The table lists the minimum direct gaps of 9 crystals that contain oxygen, which we calculate with PBEsol in CP2K. Before these calculations, r2SCAN relaxes all crystal structures. The column of mean atomic masses needs no calculation, since the formula fixes it.

\begin{tabular}{lrrr}
\hline
crystal & structure & minimum direct gap (eV) & mean atomic mass (u) \\
\hline
Mg2Nb2O7 & C2/m & 3.5 & 31.49 \\
InNO4 & P3\_121 & 1.9 & 32.14 \\
ZrHf2GeO8 & Cmmm & 2.3 & 54.07 \\
Ca2Nb2O7 & C2/m & 4.2 & 34.36 \\
GeS2O6 & P2\_1/c & 3.2 & 25.86 \\
Ga2O3 & C2/m & 2.2 & 37.49 \\
Mg3Hf2O7 & Cmc2\_1 & 4.4 & 45.16 \\
ZrTiGe2O6 & I4mm & 2.6 & 38.03 \\
Sr2Nb2O7 & C2/m & 4.3 & 43.00 \\
\hline
\end{tabular}

InNO4 gives the smallest minimum direct gap we find in this table, 1.9 eV, while Mg3Hf2O7 gives the largest minimum direct gap, 4.4 eV. No clear tendency connects minimum direct gap and mean atomic mass in the table. Down the group, the minimum direct gap grows step by step: Mg2Nb2O7 3.5 eV, Ca2Nb2O7 4.2 eV, Sr2Nb2O7 4.3 eV. Averaged over the 3 crystals that contain niobium, the minimum direct gap is 4.0 eV, against 2.8 eV for the remaining crystals.